# Young's modulus, electron mean free path at 300 K and Debye temperature of crystals of three elements

Using the unnamed code with r2SCAN, the Young's modulus, electron mean free path at 300 K and Debye temperature were calculated for 10 crystals of three elements, and the results are collected in the table below.

| crystal | structure | Young's modulus (GPa) | electron mean free path at 300 K (nm) | elastic Debye temperature (K) |
|---|---|---|---|---|
| AlGaAu | half-Heusler | 84 | 14 | 236.89 |
| TiAl2Ag | P-6m2 | 168 | 8 | 460.99 |
| PtWGe2 | Heusler | 187 | 12 | 297.26 |
| TiAl2Cu | P-6m2 | 192 | 10 | 550.26 |
| AlGaCo2 | Heusler | 277 | 53 | 548.97 |
| ScTiN2 | P4/mmm | 457 | 6 | 945.76 |
| Hf2CN | P4/mmm | 485 | 10 | 561.93 |
| VWC2 | P-6m2 | 503 | 2 | 660.91 |
| VW2N3 | P-6m2 | 545 | 3 | 628.99 |
| TiTaC2 | P4/mmm | 554 | 6 | 723.48 |

In most cases, a crystal with a higher Debye temperature has a shorter electron mean free path at 300 K. AlGaCo2 departs from this tendency: its Debye temperature is higher than that of PtWGe2 (548.97 K against 297.26 K), yet its electron mean free path at 300 K is longer (53 nm against 12 nm). A mean electron mean free path at 300 K of 21 nm is found for the 4 crystals that contain aluminium, while the other crystals have a mean of 6 nm. Of the crystals in the table, AlGaCo2 has the longest electron mean free path at 300 K, at 53 nm, and VWC2 has the shortest electron mean free path at 300 K, at 2 nm.